### Table of maximum shift of a host atom and defect formation energy for tungsten vacancies

This entry records maximum shift of a host atom and defect formation energy of 10 tungsten vacancies. The values were calculated with SevenNet-l3i5, using SevenNet 0.13.0.

```json
[
  {"crystal": "W2MoN3", "crystal structure": "Amm2", "defect": "W vacancy (site 2 of 2), cell of 29 atoms", "max. shift of a host atom (Å)": 0.190, "defect formation energy (eV)": -1.10},
  {"crystal": "TaWN2", "crystal structure": "Imm2", "defect": "W vacancy, cell of 31 atoms", "max. shift of a host atom (Å)": 0.113, "defect formation energy (eV)": -0.68},
  {"crystal": "WTe2", "crystal structure": "–", "defect": "W vacancy, sheet, cell of 35 atoms", "max. shift of a host atom (Å)": 0.254, "defect formation energy (eV)": 0.42},
  {"crystal": "HfWN2", "crystal structure": "P-6", "defect": "W vacancy (site 3 of 3), cell of 35 atoms", "max. shift of a host atom (Å)": 0.129, "defect formation energy (eV)": 0.51},
  {"crystal": "W2B", "crystal structure": "I4/mcm", "defect": "W vacancy, cell of 23 atoms", "max. shift of a host atom (Å)": 0.097, "defect formation energy (eV)": 1.83},
  {"crystal": "TaWCN", "crystal structure": "Pmm2", "defect": "W vacancy, cell of 31 atoms", "max. shift of a host atom (Å)": 0.164, "defect formation energy (eV)": 2.03},
  {"crystal": "TaW", "crystal structure": "CsCl type", "defect": "W vacancy, cell of 31 atoms", "max. shift of a host atom (Å)": 0.071, "defect formation energy (eV)": 2.50},
  {"crystal": "Re2W", "crystal structure": "P-3m1", "defect": "W vacancy, cell of 23 atoms", "max. shift of a host atom (Å)": 0.241, "defect formation energy (eV)": 2.51},
  {"crystal": "WSiC2", "crystal structure": "R3m", "defect": "W vacancy, cell of 27 atoms", "max. shift of a host atom (Å)": 0.210, "defect formation energy (eV)": 2.71},
  {"crystal": "WS2", "crystal structure": "–", "defect": "W vacancy, sheet, cell of 35 atoms", "max. shift of a host atom (Å)": 0.047, "defect formation energy (eV)": 4.06}
]
```

The highest defect formation energy was found for the W vacancy in WS2, at 4.06 eV. The lowest defect formation energy was that of the W vacancy in W2MoN3, at −1.10 eV. The maximum shift of a host atom and the defect formation energy did not follow each other in any clear way here. The 4 crystals that contain nitrogen had a mean defect formation energy of 0.19 eV, the others one of 2.34 eV.